### Crystals that contain cadmium: band gap and maximum atomic spin moment

Calculations with PBE+U in GPAW supply the band gap and maximum atomic spin moment of 7 crystals that contain cadmium, which the following table sets side by side. We take the structures as relaxed with PBE and do not relax them again. Unlike the other columns, the mean atomic mass needs no calculation beyond the formula itself.

| crystal | mean atomic mass (u) | band gap (eV) | max. spin moment of an atom (μB) |
|---|---|---|---|
| MnCd3O4 (P4/mmm) | 57.0 | 0.000 | 4.5 |
| CdCuW2O8 (P2) | 56.0 | 1.339 | 0.8 |
| CdCo2Sb2P6O24 (R-3) | 29.8 | 1.257 | 3.1 |
| CdFeCoSb2P6O24 (R3) | 29.7 | 1.288 | 4.2 |
| CdFe2Sb2P6O24 (R-3) | 29.6 | 2.495 | 4.2 |
| CaCdFe4O8 (R3m) | 36.0 | 1.092 | 4.1 |
| TiMnCd2O6 (P4/mmm) | 42.4 | 0.000 | 3.2 |

No crystal here has a maximum atomic spin moment above that of MnCd3O4, 4.5 μB, and none falls below that of CdCuW2O8, 0.8 μB. In these crystals, the maximum atomic spin moment does not follow the band gap in any clear way. Among the crystals, 3 contain iron. Their mean maximum atomic spin moment is 4.2 μB, against 2.9 μB for all the others.